### Screening of crystals of space group Pmm2: bulk modulus, Young's modulus, density and mean nearest-neighbour distance

This table reports calculated bulk modulus, Young's modulus, density and mean nearest-neighbour distance for 10 crystals of space group Pmm2. All values come from MACE-MPA-0 calculations performed in MACE.

```
crystal       bulk modulus (GPa)  Young's modulus (GPa)  density (g/cm³)  mean nearest-neighbour distance (Å)
ZrCu6W                       155                    126             10.0                                 2.58
FeCoNi2                      194                    243              8.6                                 2.50
AlIn3Sb3P                     47                     53              5.1                                 2.64
Al2InBSb2As2                  57                     58              4.8                                 2.41
MgZnPI                        32                     33              3.6                                 2.49
NiIrSi2                      179                    184             10.1                                 2.37
Ag5PdSn2                      72                     54              9.7                                 2.89
Al8AsP7                       96                    114              2.5                                 2.38
ScIn5N6                      111                    118              6.1                                 2.16
Ni3Au3Sn2                    106                     44             12.7                                 2.70
```

In the majority of cases, the crystals of higher Young's modulus are also those of higher bulk modulus. An exception is Al2InBSb2As2. Its Young's modulus (58 GPa) is higher than that of Ni3Au3Sn2 (44 GPa), yet its bulk modulus, 57 GPa, is lower than the 106 GPa of Ni3Au3Sn2. Of the crystals in the table, 3 contain nickel. Their Young's modulus averages 157 GPa, against 79 GPa for the others. Among the crystals in the table, FeCoNi2 has the highest Young's modulus, at 243 GPa, and MgZnPI has the lowest Young's modulus, at 33 GPa.